For 11 crystals of four elements, the table shows band gaps. These are results of PW91 calculations run in Quantum ESPRESSO. The structures used here were relaxed in advance at the PBE level. Mean atomic mass is taken from the formula rather than calculated.

```
crystal        structure  mean atomic mass (u)  band gap (eV)
In4SbAsP2            R3m                 89.74           0.00
Zr2HfTaGe4          Pmmm                104.05           0.00
Ag2Au7Sn2Bi         P3m1                170.08           0.00
Ga4SbAsP2            R3m                 67.19           0.00
LaRe2SiC            Cmcm                110.29           0.00
AlGa2SbAs2          Imm2                 73.01           0.19
AlGaIn2N4            I-4                 47.80           0.84
AlCuSeS               Cc                 50.39           1.19
MgZn4Se2S3           R3m                 53.99           1.40
Cs3Rb5Pb2Cl12        R32                 75.72           4.37
BaBPF10            P-62m                 28.39           7.37
```

Broadly, as the band gap rises here, the mean atomic mass falls. Cs3Rb5Pb2Cl12 and AlGaIn2N4 are an exception. The band gap of Cs3Rb5Pb2Cl12, 4.37 eV, exceeds that of AlGaIn2N4, 0.84 eV, yet the mean atomic mass of Cs3Rb5Pb2Cl12 is higher: 75.72 u against 47.80 u.